The table below lists the maximum atomic spin moments of 11 crystals of space group P4/mmm, as calculated with WC in FLEUR. Before these calculations, the crystal structures had been relaxed with a different method, PBEsol. While the other values are calculated, the mean atomic mass is simply obtained from the chemical formula. The calculations say nothing about whether each of these crystals can be made, and a number of them exist only on paper.

```
crystal     max. spin moment of an atom (μB)  mean atomic mass (u)
FeAuPt2                                  3.2                160.74
Fe2CoPd5                                 3.1                 87.84
Mn2CoNi                                  3.1                 56.88
Fe9Ni2Pt                                 2.7                 67.92
Fe4CoNi2Pt                               2.6                 74.35
Mn6ZnAlC2                                2.1                 44.60
Mn6ZnGaC2                                2.1                 48.88
Mn6ZnInC2                                1.7                 53.39
Ni2SeO                                   0.7                 53.09
Ti2CoCu                                  0.6                 54.55
TiNbO4                                   0.4                 34.13
```

Among all entries, FeAuPt2 shows the largest maximum atomic spin moment and TiNbO4 the smallest maximum atomic spin moment, with values of 3.2 μB and 0.4 μB respectively. As a broad tendency, the crystals with a larger maximum atomic spin moment are also the ones with a higher mean atomic mass, though not in every case.

The comparison between Mn6ZnAlC2 and Ti2CoCu departs from this pattern, since Mn6ZnAlC2 has the larger maximum atomic spin moment, 2.1 μB against 0.6 μB, while its mean atomic mass is lower, 44.60 u against 54.55 u. Another case that does not follow the tendency involves Mn2CoNi and Fe4CoNi2Pt. The maximum atomic spin moment of Mn2CoNi is larger (3.1 μB against 2.6 μB), but its mean atomic mass of 56.88 u is lower than that of Fe4CoNi2Pt, which is 74.35 u. Averaged over the 4 crystals that contain iron, the maximum atomic spin moment is 2.9 μB. For the rest of the table the mean is 1.5 μB.